Calculated elastic constant C12, density, shear modulus and band gap across crystals that contain sulfur

We run Quantum ESPRESSO 7.5 with PBEsol on 13 crystals that contain sulfur and report their calculated elastic constant C12, density, shear modulus and band gap in the table.

```
crystal     structure  C12 (GPa)  density (g/cm³)  shear modulus (GPa)  band gap (eV)
Sr2MgSO6        Fm-3m       98.0            5.136                102.2            2.3
Sc2SeSO        P6_3mc       82.3            4.150                 46.0            0.4
GaCuS2          I-42d       73.5            4.495                 38.0            0.8
ZnBeS2          I-42d       67.7            3.494                 47.9            3.0
PtS          P4_2/mmc       66.1           10.330                 33.9            0.5
Be4SeS3         P-43m       62.4            2.959                 62.7            2.4
MgS          P4_2/mnm       49.8            1.991                  8.0            3.3
BaSO4           F-43m       38.8            4.071                 22.8            4.6
BaS3          P-42_1m       36.8            4.074                 25.6            1.3
Zn5TeSe2S2      I-4m2       33.0            5.097                 29.2            1.1
Mg2SeS          P-4m2       30.8            2.731                 16.4            2.7
RbBiS2           R-3m       21.5            5.309                 23.6            1.3
K4SeS            R-3m       13.0            2.150                  9.4            2.2
```

Sr2MgSO6 shows the highest elastic constant C12 in the table (98.0 GPa), while K4SeS shows the lowest (13.0 GPa). A higher elastic constant C12 tends to go with a higher shear modulus in this set. An exception is MgS, whose elastic constant C12 of 49.8 GPa is higher than that of RbBiS2 (21.5 GPa), while its shear modulus, 8.0 GPa, is lower than that of RbBiS2, 23.6 GPa. For the 3 crystals that contain oxygen, the mean elastic constant C12 is 73.0 GPa, while the remaining crystals average 45.5 GPa.